Films that contain nitrogen: work function and density of states near the Fermi level

This table records the work function and density of states near the Fermi level calculated for 12 films that contain nitrogen. SIESTA was used with WC throughout. All crystals were taken in structures that had already been relaxed with PBE.

```
crystal         crystal structure    film  work function (eV)  DOS within 0.2 eV of the Fermi level (states/eV per atom)
VWN2(10-10)                 P-3m1   7.3 Å                4.46                                                      0.654
WN(11-20)                 WC type  14.3 Å                4.30                                                      0.518
Ta2Nb3N5(010)                Amm2   7.4 Å                4.20                                                      0.551
TaN(11-20)                WC type   5.9 Å                4.13                                                      0.572
TaNbN2(100)                  Imm2   7.4 Å                3.90                                                      0.517
Ti2CN(11-20)                 R-3m   4.5 Å                3.60                                                      0.413
Zr2HfN3(10-10)              P-3m1  11.2 Å                3.33                                                      0.362
ZrHfN2(11-20)               P-6m2   6.3 Å                3.19                                                      0.569
Ti3CN2(001)                  Immm  18.2 Å                2.70                                                      0.372
ZrN(10-10)              NiAs type   8.3 Å                2.62                                                      0.364
ZrHf2CN2(010)                Imm2   6.9 Å                2.50                                                      0.279
Zr2HfCN2(010)                Immm   4.6 Å                2.17                                                      0.370
```

Where the density of states near the Fermi level was higher, the work function was usually larger too. The tendency did not hold for ZrHfN2(11-20) and TaNbN2(100). ZrHfN2(11-20) had a density of states near the Fermi level of 0.569 states/eV per atom and a work function of 3.19 eV, while TaNbN2(100) had 0.517 states/eV per atom and 3.90 eV, so the higher density of states near the Fermi level came with the smaller work function. Averaged over the 4 crystals that contain carbon, the density of states near the Fermi level was 0.358 states/eV per atom. For the rest it was 0.513 states/eV per atom.